Calculated lattice parameter a and band gap for crystals of space group P-6m2 that contain selenium

The table below lists the lattice parameter a and band gap of 9 crystals of space group P-6m2 that contain selenium, all of which I calculated with LDA in Quantum ESPRESSO.

| crystal | a (Å) | band gap (eV) |
|---|---|---|
| ScNbSe4 | 3.43 | 0.000 |
| TaSeS | 3.33 | 0.000 |
| NbWTe2Se2 | 3.44 | 0.000 |
| GaInSe2 | 3.84 | 0.325 |
| WMoTe2Se2 | 3.36 | 0.629 |
| MoSeS | 3.18 | 0.691 |
| WMo3Se8 | 3.25 | 0.721 |
| WMoSe4 | 3.25 | 0.756 |
| WSeS | 3.19 | 0.836 |

A larger lattice parameter a mostly goes with a smaller band gap in this table. GaInSe2 has a larger lattice parameter a than ScNbSe4 (3.84 Å against 3.43 Å), yet its band gap is larger: 0.325 eV against 0.000 eV. WMoSe4 and MoSeS depart from the tendency as well. Although WMoSe4 has the larger lattice parameter a of the two (3.25 Å versus 3.18 Å), its band gap (0.756 eV) is larger than that of MoSeS (0.691 eV). Taking only the 3 crystals that contain sulfur, I get a mean lattice parameter a of 3.23 Å. For the rest the mean is 3.43 Å. No crystal here exceeds the lattice parameter a of GaInSe2, which is 3.84 Å, and none falls below that of MoSeS, which is 3.18 Å. The band gaps from LDA tend to be smaller than measured band gaps.